Calculations with r2SCAN in the unnamed plane-wave code gave the product of resistivity and mean free path, c-axis Drude plasma energy and density of states near the Fermi level of 11 crystals of three elements. These values are collected in the table. All structures had first been relaxed with PBEsol. Unlike the other columns, the mean atomic mass is fixed by the formula. It was not calculated.

| crystal | structure | resistivity × mean free path (×10⁻¹⁶ Ω m²) | c-axis Drude plasma energy (eV) | mean atomic mass (u) | DOS within 0.2 eV of the Fermi level (states/eV per atom) |
|---|---|---|---|---|---|
| NaTiS2 | R-3m | 16.2 | 0.959 | 33.74 | 0.6 |
| BaAg2As2 | I4/mmm | 34.1 | 2.957 | 100.58 | 0.3 |
| CoCu2Mo | P4mm | 10.0 | 3.568 | 70.49 | 0.7 |
| RuWN | P4/nmm | 7.6 | 3.592 | 99.64 | 0.7 |
| Ti2Ru3W | P4/mmm | 10.7 | 3.702 | 97.13 | 0.6 |
| TiTaIr2 | P4/mmm | 10.6 | 4.090 | 153.31 | 0.6 |
| AlCuRu | I4mm | 7.7 | 4.296 | 63.87 | 0.9 |
| CaCu2Sb2 | P-3m1 | 18.9 | 4.303 | 82.14 | 0.3 |
| Ti2AlPt | I4/mmm | 6.8 | 4.755 | 79.45 | 1.1 |
| BaPd2As2 | I4/mmm | 14.3 | 5.702 | 100.00 | 0.4 |
| PdSiGe | P4/nmm | 7.8 | 8.275 | 69.05 | 0.5 |

The product of resistivity and mean free path ranges from 6.8 ×10⁻¹⁶ Ω m² for Ti2AlPt to 34.1 ×10⁻¹⁶ Ω m² for BaAg2As2. In most pairs of crystals, the one with the larger product of resistivity and mean free path has the lower density of states near the Fermi level. Check NaTiS2 and PdSiGe for yourself. NaTiS2 has the larger product of resistivity and mean free path (16.2 ×10⁻¹⁶ Ω m², against 7.8 ×10⁻¹⁶ Ω m² for PdSiGe), yet its density of states near the Fermi level (0.6 states/eV per atom) is higher than that of PdSiGe (0.5 states/eV per atom). The product of resistivity and mean free path is almost equal for AlCuRu (7.7 ×10⁻¹⁶ Ω m²) and PdSiGe (7.8 ×10⁻¹⁶ Ω m²). The density of states near the Fermi level is not: 0.9 states/eV per atom for AlCuRu, 0.5 states/eV per atom for PdSiGe.